We calculate surface energy and mean nearest-neighbour distance for 14 films with (010) faces with Stillinger-Weber, using LAMMPS, and list them below.

\begin{tabular}{lrrrr}
\hline
crystal & crystal structure & film & surface energy (J/m²) & mean nearest-neighbour distance (Å) \\
\hline
Zn3SeS2(010) & Imm2 & 17.3 Å & 1.145 & 2.374 \\
Zn2Cd3S5(010) & Cm & 8.1 Å & 1.002 & 2.415 \\
ZnCd2SeS2(010) & Imm2 & 8.3 Å & 0.928 & 2.470 \\
ZnCdHgS3(010) & Cm & 8.1 Å & 0.898 & 2.412 \\
Cd3SeS2(010) & Imm2 & 12.6 Å & 0.896 & 2.541 \\
Zn2SeS(010) & Pmc2\_1 & 6.8 Å & 0.857 & 2.385 \\
Cd2SeS(010) & Pmc2\_1 & 21.9 Å & 0.700 & 2.552 \\
Zn3CdHg2Se6(010) & Cm & 19.0 Å & 0.687 & 2.496 \\
Cd5HgTe3Se3(010) & Cm & 6.7 Å & 0.652 & 2.667 \\
Cd3Te2Se(010) & Imm2 & 13.8 Å & 0.613 & 2.689 \\
Cd4HgTe4Se(010) & Imm2 & 11.4 Å & 0.600 & 2.737 \\
Hg3SeS2(010) & Cm & 19.0 Å & 0.596 & 2.552 \\
ZnHg2Te3(010) & Imm2 & 20.6 Å & 0.437 & 2.697 \\
Hg6Te5Se(010) & Cm & 6.8 Å & 0.428 & 2.732 \\
\hline
\end{tabular}

Of all entries, Zn3SeS2(010) has the highest surface energy, 1.145 J/m², and Hg6Te5Se(010) the lowest, 0.428 J/m². Crystals with a higher surface energy tend to have a smaller mean nearest-neighbour distance. Exceptions exist, among them ZnCd2SeS2(010) and Zn2SeS(010). The surface energy of ZnCd2SeS2(010) is higher (0.928 J/m² versus 0.857 J/m²), while its mean nearest-neighbour distance is larger (2.470 Å versus 2.385 Å). Cd3Te2Se(010) and Hg3SeS2(010) likewise go against the tendency. The surface energy of Cd3Te2Se(010) is higher (0.613 J/m² against 0.596 J/m²), while its mean nearest-neighbour distance is larger (2.689 Å against 2.552 Å for Hg3SeS2(010)). Crystals that contain tellurium (5 in the table) average 0.546 J/m² in surface energy, against 0.857 J/m² for the others.